**Crystals of space group Imm2: net spin moment per atom, mean nearest-neighbour distance, degree of spin polarisation near the Fermi level and density**

With PBEsol in VASP 6.6.1, the net spin moment per atom, mean nearest-neighbour distance, degree of spin polarisation near the Fermi level and density were calculated for 11 crystals of space group Imm2. The table collects the results.

```
crystal	net moment per atom (μB)	mean nearest-neighbour distance (Å)	degree of spin polarisation (%)	density (g/cm³)
Fe2CoCuB4	0.2	1.94	38.63	7.33
SrZrFe2O6	0.6	1.98	76.07	5.97
Ta2CrCN2	0.2	2.09	0.06	12.48
TaNbCrN3	0.4	2.10	38.96	10.27
HfTiTaO6	0.1	2.11	91.35	9.27
MnZn2Ge2	0.6	2.46	22.56	6.59
Co2CuRu	0.7	2.50	11.91	10.26
Ni3Pt	0.6	2.51	76.75	13.10
Mn3Te2Se	2.4	2.58	43.28	4.89
Mn3FeNiPd3	2.0	2.60	61.34	9.23
LaSmNi2Rh2	0.9	2.71	73.90	10.23
```

The largest net spin moment per atom in the table belongs to Mn3Te2Se, at 2.4 μB, and the smallest to HfTiTaO6, at 0.1 μB. On the whole, mean nearest-neighbour distance follows net spin moment per atom: where the net spin moment per atom is larger, the mean nearest-neighbour distance tends to be larger. Against this tendency, SrZrFe2O6 has a larger net spin moment per atom than HfTiTaO6 (0.6 μB against 0.1 μB) but a smaller mean nearest-neighbour distance (1.98 Å against 2.11 Å). With a net spin moment per atom of 2.4 μB against 0.9 μB for LaSmNi2Rh2, Mn3Te2Se has the larger net spin moment per atom of the two. Here too the tendency fails, since the mean nearest-neighbour distance of Mn3Te2Se (2.58 Å) is smaller than that of LaSmNi2Rh2 (2.71 Å). Of the entries, 3 contain manganese. Their mean net spin moment per atom is 1.7 μB, while the remaining crystals average 0.5 μB.